The density and volume per atom of the 14 crystals of space group P4mm in the following table are calculated values, obtained with PBE as implemented in Quantum ESPRESSO. Unlike the other columns, the mean atomic mass is derived from the formula rather than calculated.

```
crystal     density (g/cm³)  mean atomic mass (u)  volume per atom (Å³)
Li2Be2TeC             3.618                 28.59                13.121
CsTlBrF               4.779                109.05                37.892
Ba2IBrF2              5.003                 86.58                28.734
LaZn2AsC              6.117                 71.32                19.360
Ba2CoNiTe4            6.360                112.84                29.461
SrHfSb2S2             6.434                 95.62                24.681
SrHfSb2Se2            7.044                111.26                26.229
SrHfSb2Te2            7.314                127.47                28.940
ZnCrGaFe              7.498                 60.74                13.451
NaHf2BiO6             7.954                 68.49                14.300
TiNbCo9W             10.173                 71.25                11.630
Hf3TiC2N2            11.257                 79.42                11.716
TiAgRuW              11.274                110.16                16.225
Ta3Nb4Ru7            11.987                115.85                16.050
```

At one end of the range stands CsTlBrF, whose volume per atom of 37.892 Å³ is the largest in the table, and at the other end TiNbCo9W, with 11.630 Å³. The volume per atom and the mean atomic mass tend to rise together: where the volume per atom is larger, the mean atomic mass is mostly higher too. This is not without exceptions. Ba2IBrF2, whose volume per atom of 28.734 Å³ is larger than that of Ta3Nb4Ru7 (16.050 Å³), has a mean atomic mass of 86.58 u, which is lower than the 115.85 u of Ta3Nb4Ru7. Another case of this kind is found in NaHf2BiO6 and Hf3TiC2N2. At 14.300 Å³, the volume per atom of NaHf2BiO6 is larger than the 11.716 Å³ of Hf3TiC2N2, but the mean atomic mass of NaHf2BiO6, 68.49 u, is lower than the 79.42 u of Hf3TiC2N2. Ba2IBrF2 and SrHfSb2Te2 nearly match in volume per atom, at 28.734 Å³ and 28.940 Å³, but not in mean atomic mass, where they give 86.58 u and 127.47 u.